### The reflectance at 589 nm, mean nearest-neighbour distance and density of crystals of two elements

Below are 6 crystals of two elements with their reflectance at 589 nm, mean nearest-neighbour distance and density. Every value comes from an LAK calculation in VASP.

```
crystal  structure  reflectance at 589 nm (%)  mean nearest-neighbour distance (Å)  density (g/cm³)
NiGe          Pnma                      54.91                                2.358             7.83
MgO      rock salt                       6.31                                2.102             3.60
TiO2      I4_1/amd                      19.75                                1.950             3.77
Mo3P2       P4/mbm                      67.95                                2.508             8.05
SiO2        P3_221                       4.49                                1.610             2.65
Al2Mo3      P4/mbm                      44.67                                2.553             7.24
```

The order by density and the order by reflectance at 589 nm coincide for every crystal in the table. For the reflectance at 589 nm, the mean is 10.18 % over the 3 crystals that contain oxygen and 55.84 % over all others. The reflectance at 589 nm ranges from 4.49 % for SiO2 to 67.95 % for Mo3P2.